Crystals with the Heusler structure: computed Fermi velocity and density of states near the Fermi level

The table below covers 9 crystals with the Heusler structure. Its columns give the Fermi velocity and density of states near the Fermi level. None of these values was measured. They come from r2SCAN calculations in VASP. The structures used here come from an earlier relaxation with PBE. No calculation is behind the mean atomic mass. You can read it off the formula.

| crystal | mean Fermi velocity (×10⁵ m/s) | mean atomic mass (u) | DOS within 0.2 eV of the Fermi level (states/eV per atom) |
|---|---|---|---|
| Ag2AuSn | 11.66 | 132.9 | 0.279 |
| Zn2AuPd | 11.72 | 108.5 | 0.305 |
| ScInCu2 | 6.39 | 71.7 | 0.350 |
| Ni2WSb | 3.36 | 105.7 | 0.687 |
| VCo2Sn | 1.76 | 71.9 | 0.805 |
| VNi2Sb | 2.46 | 72.5 | 0.848 |
| CoAg2Ru | 3.16 | 93.9 | 0.939 |
| Ca2LiMg | 4.88 | 27.9 | 1.019 |
| Ca2NdIn | 0.50 | 84.8 | 3.579 |

The density of states near the Fermi level spans a range from 0.279 states/eV per atom for Ag2AuSn to 3.579 states/eV per atom for Ca2NdIn. The Fermi velocity and the density of states near the Fermi level mostly move in opposite directions here. Where the Fermi velocity is higher, the density of states near the Fermi level is usually lower. Ca2LiMg and VCo2Sn break the pattern. Ca2LiMg has the higher Fermi velocity, at 4.88 ×10⁵ m/s against 1.76 ×10⁵ m/s. Its density of states near the Fermi level, 1.019 states/eV per atom, is higher than the 0.805 states/eV per atom of VCo2Sn.